Calculated density and elastic constant C44 for 8 crystals that contain bromine (PET-OMAD-S, UPET).

| crystal | structure | density (g/cm³) | C44 (GPa) |
|---|---|---|---|
| Ni2BrN | P-4m2 | 6.02 | 17 |
| CsGeBr3 | R3m | 4.41 | 11 |
| Rb2IBrO6 | R3m | 4.34 | 14 |
| Sr5Br8Cl2 | P4/n | 4.27 | 14 |
| Mg2GePBr3 | P4/mmm | 4.07 | 21 |
| K2SeBr6 | Fm-3m | 3.82 | 9 |
| RbBr | rock salt | 3.43 | 4 |
| Ca4SiBr4 | P-43m | 2.72 | 3 |

The highest density in the table is that of Ni2BrN (6.02 g/cm³), the lowest that of Ca4SiBr4 (2.72 g/cm³). On the whole, crystals with a higher density also have a higher elastic constant C44, though not without exception. The trend fails for CsGeBr3 and Mg2GePBr3. Although the density of CsGeBr3 is higher (4.41 g/cm³, against 4.07 g/cm³), its elastic constant C44 is lower, at 11 GPa against 21 GPa.